**Calculated effective hole mass and band gap for crystals that contain aluminium**

Here are calculated values for 16 crystals that contain aluminium, covering effective hole mass and band gap, obtained with revTPSS using VASP 6.6.1. These calculations start from structures that had already been relaxed with PBEsol.

```
crystal,hole mass (mₑ),band gap (eV)
LaLuAl2O6 (R32),0.887,5.0
LaAlSi2O7 (C2),1.619,4.8
Lu2AlGaO6 (C2/m),2.518,3.7
ScAlGa2N4 (P-42m),1.614,2.5
YAl4N5 (I4/m),0.453,2.4
YAlN2 (P3m1),1.863,1.7
Al2PBr (Pmn2_1),1.522,1.5
Al2AsP (P-4m2),0.311,1.4
AlGa2AsP2 (I-4m2),0.227,1.4
YScAl3N5 (Cm),0.559,1.4
Al2InAs2P (I-4m2),0.228,1.4
Al2AsP (R3m),0.299,1.4
AlGa2P2N (I-4m2),0.272,0.7
Al2Ga2B3As7 (I-4m2),0.200,0.6
AlGa2SbP2 (I-4m2),0.184,0.6
AlInTeC (R3m),0.154,0.5
```

Crystals with a larger effective hole mass tend to have a larger band gap as well, though the trend is not strict. The trend breaks for YAlN2 relative to LaLuAl2O6, where a larger effective hole mass (1.863 mₑ rather than 0.887 mₑ) comes with a band gap that is smaller, namely 1.7 eV rather than 5.0 eV.

The mean effective hole mass is 1.675 mₑ over the 3 crystals that contain oxygen and 0.607 mₑ over the others. Looking at the effective hole mass, the extremes are Lu2AlGaO6 at 2.518 mₑ and AlInTeC at 0.154 mₑ.